VASP 6.6.1 calculations with PBEsol gave the bulk modulus, Debye temperature and entropy at 298 K of the 11 crystals of two elements set out in the table.

```
crystal,structure,bulk modulus (GPa),elastic Debye temperature (K),entropy at 298 K (J/(K·mol of atoms))
PtRh,P4/mmm,294.06,370,35.4
AlRu,NiAs type,205.38,421,29.0
HfNi2,cubic Laves,196.66,380,35.8
CO2,I-42d,146.50,1042,7.0
InN,zinc blende,134.67,370,23.0
PdGe2,fluorite,114.78,126,39.4
AuSn,NiAs type,90.40,169,48.7
YGe,Cmcm,87.20,366,34.8
LaGa2,P6/mmm,73.95,336,40.7
TeSe,C2,32.37,197,44.9
TlBr,rock salt,20.96,107,60.9
```

The entropy at 298 K is highest for TlBr (60.9 J/(K·mol of atoms)) and lowest for CO2 (7.0 J/(K·mol of atoms)). Taken across the table, the crystals with the higher Debye temperature mostly show the lower entropy at 298 K. Compare HfNi2 and YGe. Although HfNi2 has the higher Debye temperature (380 K, with 366 K for YGe), its entropy at 298 K is higher, at 35.8 J/(K·mol of atoms) against 34.8 J/(K·mol of atoms).